Elastic constant C11, transverse speed of sound and density of crystals with the rock-salt structure that contain nitrogen

Each row is one of 6 crystals with the rock-salt structure that contain nitrogen, with its calculated elastic constant C11, transverse speed of sound and density. The method was RPBE, and the program was VASP 6.6.1.

| crystal | C11 (GPa) | transverse speed of sound (km/s) | density (g/cm³) |
|---|---|---|---|
| AlN | 401 | 7.207 | 3.97 |
| ScN | 355 | 5.925 | 4.15 |
| TiN | 542 | 5.768 | 5.26 |
| ZrN | 501 | 4.470 | 7.09 |
| CrN | 376 | 4.419 | 5.93 |
| HfN | 556 | 3.324 | 13.48 |

Crystals with a higher transverse speed of sound tend to have a lower density. Compare ZrN with CrN. The transverse speed of sound is 4.470 km/s for ZrN and 4.419 km/s for CrN. The density is 7.09 g/cm³ and 5.93 g/cm³. So ZrN has the higher transverse speed of sound and yet the higher density. AlN has the highest transverse speed of sound in the table, 7.207 km/s. HfN has the lowest transverse speed of sound, 3.324 km/s. Replacing one element by the next in its group gives TiN 5.768 km/s, ZrN 4.470 km/s, HfN 3.324 km/s. The transverse speed of sound decreases each time.